# Comparing crystals that contain vanadium by minimum direct gap and static permittivity

Here the calculated minimum direct gap and static permittivity are shown for 12 crystals that contain vanadium. The values come from PBEsol calculations carried out in the unnamed code.

| crystal | minimum direct gap (eV) | static relative permittivity |
|---|---|---|
| Na3VO4 (I-42m) | 4.09 | 5.4 |
| Li3VO4 (Pmn2_1) | 4.12 | 6.9 |
| VGa3O7 (R3m) | 3.37 | 10.6 |
| CaV2O6 (C2/m) | 2.87 | 11.2 |
| V2CdO6 (C2/m) | 2.54 | 12.0 |
| LuVO4 (I4_1/amd) | 2.91 | 12.1 |
| LuScV2O8 (I-4m2) | 2.75 | 15.8 |
| LuYV2O8 (I-4) | 2.66 | 16.7 |
| LaYV2O8 (I-4) | 2.91 | 17.9 |
| YScV2O8 (I-4) | 2.54 | 21.8 |
| ScVO4 (I4_1/a) | 2.40 | 23.1 |
| TaNbV2O10 (Pm) | 1.89 | 46.7 |

As a general tendency, the minimum direct gap and the static permittivity move in opposite directions: crystals whose minimum direct gap is larger usually have a lower static permittivity. V2CdO6 and LaYV2O8 are one counterexample. The minimum direct gap of LaYV2O8 (2.91 eV) is larger than that of V2CdO6 (2.54 eV), but the static permittivity of LaYV2O8 (17.9) is higher than that of V2CdO6 (12.0). The two ends of the static permittivity column are TaNbV2O10, whose value of 46.7 is the highest, and Na3VO4, whose value of 5.4 is the lowest.